# Computed minimum direct gaps for crystals of space group R3

Calculated values of minimum direct gaps for 9 crystals of space group R3 are collected in the table. The calculations used PBEsol in SIESTA 5.4.2. The crystal structures were relaxed beforehand with another method, PBE. Mean atomic masses are taken from the formula and are not results of the calculations.

| crystal | minimum direct gap (eV) | mean atomic mass (u) |
|---|---|---|
| Fe2SnPbO6 | 0.55 | 53.36 |
| BaCdSn2O6 | 1.34 | 58.32 |
| Na2TiWO6 | 2.15 | 37.37 |
| HfZnCdGeO6 | 2.28 | 52.49 |
| AlInO3 | 2.47 | 37.96 |
| Al5BN6 | 4.35 | 19.15 |
| YSc2AlO6 | 4.41 | 30.18 |
| YScAl2O6 | 4.59 | 28.38 |
| Mg2HfSiO6 | 4.81 | 35.12 |

Looking at the minimum direct gap alone, the range runs from 0.55 eV for Fe2SnPbO6 to 4.81 eV for Mg2HfSiO6. As a rule, a higher mean atomic mass goes with a smaller minimum direct gap in this table. Mg2HfSiO6 runs against this: its mean atomic mass is higher than that of Al5BN6 (35.12 u against 19.15 u), yet its minimum direct gap, 4.81 eV, is larger than the 4.35 eV of Al5BN6. For Fe2SnPbO6 and HfZnCdGeO6, similar values of mean atomic mass, 53.36 u and 52.49 u, come with distinct values of minimum direct gap, 0.55 eV and 2.28 eV. On average, the minimum direct gap is 3.96 eV for the 4 crystals that contain aluminium and 2.23 eV for the others.